Calculated data: density and lattice parameter a of 10 crystals of space group I4/mmm that contain carbon. Method: r2SCAN+SOC. Program: unnamed code.

| crystal | density (g/cm³) | a (Å) |
|---|---|---|
| Li2BC2 | 1.659 | 2.883 |
| YC2 | 4.489 | 3.676 |
| Ti4CN2 | 4.994 | 4.234 |
| LaC2 | 5.265 | 3.954 |
| Zr4CN2 | 6.762 | 4.605 |
| Ti3WC4 | 7.716 | 4.320 |
| Tl2BC2 | 9.646 | 3.691 |
| Hf2TiCN2 | 10.944 | 3.143 |
| Hf4CN2 | 13.232 | 4.530 |
| Hf2WC3 | 13.729 | 3.210 |

The lattice parameter a of Zr4CN2 is 4.605 Å, the largest here. The lattice parameter a of Li2BC2 is 2.883 Å, the smallest here. In this table, lattice parameter a and density show no clear relation. Similar lattice parameter a does not mean similar density here. YC2 and Tl2BC2 have 3.676 Å and 3.691 Å, but 4.489 g/cm³ and 9.646 g/cm³. Down one group: Ti4CN2 4.234 Å, Zr4CN2 4.605 Å, Hf4CN2 4.530 Å. The lattice parameter a does not change in one direction.